## Crystals of four elements: density and volume per atom

For 10 crystals of four elements we tabulate the density and volume per atom. These are computed results, obtained with vdW-DF-cx using SIESTA. The mean atomic mass is simply read off from the formula of each crystal, not obtained from the calculations.

```
crystal      structure  density (g/cm³)  mean atomic mass (u)  volume per atom (Å³)
YBi2SbS6            Cm            5.381                  82.1                25.336
SrCd2SbP          P3m1            5.760                  93.0                26.823
Co2NiPdGe4          Pm            8.563                  71.7                13.902
CsYHgSe3          Cmcm            6.010                 109.9                30.363
TiWSe2S2          P3m1            6.505                  75.6                19.304
GeSb2Te2Se2        R3m            5.970                 104.2                28.979
InAg9AuSn           Pm           10.798                 116.8                17.958
SrHf2PbO6       P4/mmm            8.876                  74.8                13.989
Zr2TiTaSi4          Pm            6.695                  65.5                16.234
Cs2NaLaCl6       Fm-3m            3.224                  64.0                32.982
```

Of the crystals listed, Cs2NaLaCl6 has the largest volume per atom (32.982 Å³) and Co2NiPdGe4 the smallest (13.902 Å³). As a general trend, a crystal with a larger volume per atom tends to have a lower density. Compare CsYHgSe3 with YBi2SbS6. The volume per atom is 30.363 Å³ for CsYHgSe3 and 25.336 Å³ for YBi2SbS6, so CsYHgSe3 has the larger volume per atom, but its density is higher: 6.010 g/cm³ against 5.381 g/cm³. The heavier atoms of CsYHgSe3 account for its higher density compared with YBi2SbS6, despite its larger volume per atom. Density equals mean atomic mass over volume per atom, and the masses are 109.9 u and 82.1 u respectively.